### Crystals with the rock-salt structure: density and volume per atom

Here we look at 11 crystals with the rock-salt structure. Their density and volume per atom were calculated with PET-MAD-S 1.6 in UPET and are given in the table. The mean atomic mass in the table is not a result of the calculations. It follows directly from the formula.

```
crystal  mean atomic mass (u)  density (g/cm³)  volume per atom (Å³)
InP                        73              5.8                  20.7
AgBr                       94              6.4                  24.3
CuBr                       72              6.3                  19.0
AlP                        29              3.0                  16.2
BiSe                      144              8.3                  28.8
CsI                       130              3.7                  58.6
CsH                        67              3.4                  32.4
LuTe                      151              9.3                  27.1
InF                        67              5.4                  20.7
GaP                        50              5.0                  16.7
LuSe                      127              9.5                  22.2
```

CsI has the largest volume per atom here, 58.6 Å³, while AlP has the smallest volume per atom, 16.2 Å³. On the whole, the mean atomic mass goes up with the volume per atom: where the volume per atom is larger, the mean atomic mass tends to be higher too. The tendency does not hold everywhere. Compare CsH and LuSe: the volume per atom is 32.4 Å³ for CsH and 22.2 Å³ for LuSe, while the mean atomic mass is 67 u for CsH and 127 u for LuSe, so the mean atomic mass of CsH is lower. A similar exception appears for CsI and LuTe. Here the volume per atom of CsI is larger, 58.6 Å³ against 27.1 Å³ for LuTe, but the mean atomic mass of CsI is lower: 130 u compared with 151 u. The series AlP 16.2 Å³, GaP 16.7 Å³, InP 20.7 Å³ swaps one element for the next one down its group, and each step raises the volume per atom. Averaged over the 3 crystals that contain phosphorus, the volume per atom is 17.9 Å³. For the rest it is 29.1 Å³.